## Point defects in crystals that contain carbon: change in volume per atom, substitution energy and distance to the site's neighbours

For 8 point defects in crystals that contain carbon the table gives change in volume per atom, substitution energy and distance to the site's neighbours. The numbers were calculated with PET-OMat-S, run in UPET 0.3.1.

```
crystal   crystal structure                      defect  change in volume (%)  substitution energy (eV)  mean distance to neighbours (Å)
Ca2Si3C                 R32   B-doped, cell of 24 atoms                   0.9                     -1.00                            2.070
Nb2InC             P6_3/mmc   B-doped, cell of 32 atoms                   0.5                      0.23                            2.236
TaNb2C3               P-3m1  Ti-doped, cell of 24 atoms                  -0.8                     -0.95                            2.220
Hf2TiCN2               P3m1  Si-doped, cell of 24 atoms                   4.5                      3.41                            2.408
NbSiC2                 P3m1  Sb-doped, cell of 32 atoms                   0.8                      2.93                            2.156
SnC7                  P-43m  Sb-doped, cell of 32 atoms                   0.0                      0.10                            1.954
TiC               rock salt   W-doped, cell of 32 atoms                   0.0                      0.77                            2.156
TaC               rock salt  Ag-doped, cell of 54 atoms                   0.7                      5.18                            2.344
```

Looking at substitution energy, the range runs from -1.00 eV for B-doped Ca2Si3C up to 5.18 eV for Ag-doped TaC. A higher substitution energy usually comes with a larger distance to the site's neighbours here, with some exceptions. Compare Sb-doped NbSiC2 and B-doped Nb2InC. The substitution energy of Sb-doped NbSiC2 is higher (2.93 eV against 0.23 eV), but its distance to the site's neighbours is smaller (2.156 Å against 2.236 Å). The defects are neutral, and their energies refer to atoms exchanged with the pure elements.